The following table gives calculated values for 14 crystals that contain indium. The effective hole mass and volume per atom were computed with LAK, and all runs were performed with VASP 6.6.1.

| crystal | structure | hole mass (mₑ) | volume per atom (Å³) |
|---|---|---|---|
| AlInB2O6 | R-3 | 2.70 | 9.288 |
| AlIn2BN4 | Cm | 1.30 | 11.860 |
| Sc4InN5 | I4/m | 0.47 | 11.955 |
| Al2In3BN6 | P3m1 | 0.49 | 12.583 |
| Y2Sc2InN5 | R-3m | 0.46 | 13.268 |
| YInN2 | R-3m | 0.47 | 13.982 |
| AlIn3N4 | P3m1 | 0.31 | 14.737 |
| Al2InP3 | P3m1 | 0.37 | 22.634 |
| GaIn3P4 | P-43m | 0.22 | 25.169 |
| In5AsP4 | R3m | 0.20 | 27.338 |
| InAgSeS | I2_12_12_1 | 0.41 | 27.771 |
| In4SbP3 | P-43m | 0.13 | 29.214 |
| In5As4P | I-4m2 | 0.08 | 29.265 |
| AlGa2InSb4 | Pmm2 | 0.06 | 32.353 |

Where the effective hole mass is larger, the volume per atom is usually smaller. One departure from the trend concerns InAgSeS and AlIn3N4. With an effective hole mass of 0.41 mₑ, InAgSeS lies above AlIn3N4 at 0.31 mₑ, but its volume per atom, 27.771 Å³, is larger than that of AlIn3N4, 14.737 Å³. For the 6 entries that contain nitrogen, the mean volume per atom amounts to 13.064 Å³, as against 25.379 Å³ for the remainder. Of the crystals in the table, AlGa2InSb4 has the largest volume per atom, at 32.353 Å³, and AlInB2O6 the smallest, at 9.288 Å³.